### Calculated formation energy, mean nearest-neighbour distance, maximum zone-centre phonon frequency without LO shift and density for crystals that contain copper

This entry holds the formation energy, mean nearest-neighbour distance, maximum zone-centre phonon frequency without LO shift and density of 14 crystals that contain copper, as calculated with r2SCAN in the unnamed plane-wave code.

```
crystal        structure  formation energy (eV/atom)  mean nearest-neighbour distance (Å)  max. phonon at Γ, no LO shift (cm⁻¹)  density (g/cm³)
Al2InCuO4          P-6m2                       -2.34                                 1.94                                   822              5.7
SrCu2O2         I4_1/amd                       -1.53                                 1.96                                   609              5.6
InCuO2              R-3m                       -1.33                                 1.92                                   672              6.4
Zn2AlCuS4          I-42m                       -0.99                                 2.29                                   435              3.8
Be2GaCuS4          I-42m                       -0.96                                 2.17                                   557              3.5
NiCuO2              R-3m                       -0.94                                 1.84                                   673              6.2
BaCu2As2          I4/mmm                       -0.62                                 2.64                                   192              6.6
ZnCuAgSnS4           I-4                       -0.54                                 2.36                                   335              4.7
MgCu2GeTe4         I-42m                       -0.34                                 2.61                                   262              5.4
Cu3AsS4            I-42m                       -0.31                                 2.27                                   331              4.5
InCu2Sn            P-6m2                        0.00                                 2.60                                   221              8.1
CuAgSn      half-Heusler                        0.09                                 2.65                                   182              8.4
CuPd2Sb             P3m1                        0.09                                 2.61                                   221              9.7
AlCuPbAs2           Pmmm                        0.17                                 2.63                                   259              5.8
```

The largest mean nearest-neighbour distance in the table belongs to CuAgSn (2.65 Å), the smallest to NiCuO2 (1.84 Å). In most pairs of crystals, the one with the larger mean nearest-neighbour distance has the lower maximum zone-centre phonon frequency without LO shift. For MgCu2GeTe4 and InCu2Sn the order is different: MgCu2GeTe4 has the larger mean nearest-neighbour distance (2.61 Å versus 2.60 Å), while its maximum zone-centre phonon frequency without LO shift (262 cm⁻¹) is higher than that of InCu2Sn (221 cm⁻¹).